## Table of bulk modulus, Young's modulus and lattice parameter a for crystals of space group P-31m that contain oxygen

Below are 10 crystals of space group P-31m that contain oxygen. Their bulk modulus, Young's modulus and lattice parameter a were computed at the SevenNet-l3i5 level with SevenNet. Note on the mass column: it comes from the formula alone, not from the calculations.

```
crystal,mean atomic mass (u),bulk modulus (GPa),Young's modulus (GPa),a (Å)
Y6O,78.5,36.2,21.9,6.1447
SrBi2O6,66.8,67.4,80.6,5.6524
SrSb2O6,47.5,89.4,114.2,5.3517
SrPbSb4O12,54.1,90.4,110.5,5.3663
CdPbSb4O12,55.5,96.5,111.0,5.3539
MgPbSb4O12,50.6,99.4,124.3,5.3120
ZnPbSb4O12,52.9,101.0,111.1,5.3216
Sc6O,40.8,137.1,113.0,5.6551
AlInCu2O4,41.6,150.7,143.1,5.3939
AlGaCu2O4,36.0,158.3,165.9,5.0961
```

For AlGaCu2O4 the Young's modulus is 165.9 GPa, the highest value in the table. For Y6O it is 21.9 GPa, the lowest value. There is a general trend between the mean atomic mass and the Young's modulus. It is not strict, but a higher mean atomic mass mostly means a lower Young's modulus. An exception to the trend: MgPbSb4O12 has a higher mean atomic mass than Sc6O (50.6 u against 40.8 u), but a higher Young's modulus (124.3 GPa against 113.0 GPa).